## Crystals that contain oxygen: birefringence, electronic permittivity and band gap

This screening covers 7 crystals that contain oxygen. For each crystal, the birefringence, electronic permittivity and band gap were computed at the PBEsol+D3(BJ) level using Quantum ESPRESSO. All calculations start from structures that PBEsol had already relaxed.

```
crystal,structure,"birefringence, extraordinary less ordinary index",electronic relative permittivity,band gap (eV)
SiO2,rutile,0.0486,3.5,5.350
SiO2,I4_1/amd,0.0166,3.3,6.063
SiO2,P3_121,0.0101,2.5,5.724
SiO2,P3_221,0.0101,2.5,5.731
SiO2,fluorite,0.0000,4.4,1.914
CdAl2O4,spinel,0.0000,3.8,2.707
MgGa2O4,spinel,0.0000,3.7,3.291
```

Electronic permittivity and band gap tend to move in opposite directions. Where the electronic permittivity is higher, the band gap is usually smaller. The trend does not hold for SiO2 (I4_1/amd) and SiO2 (P3_121). SiO2 (I4_1/amd) has a higher electronic permittivity than SiO2 (P3_121) (3.3 and 2.5). Its band gap of 6.063 eV is still larger than the 5.724 eV of SiO2 (P3_121).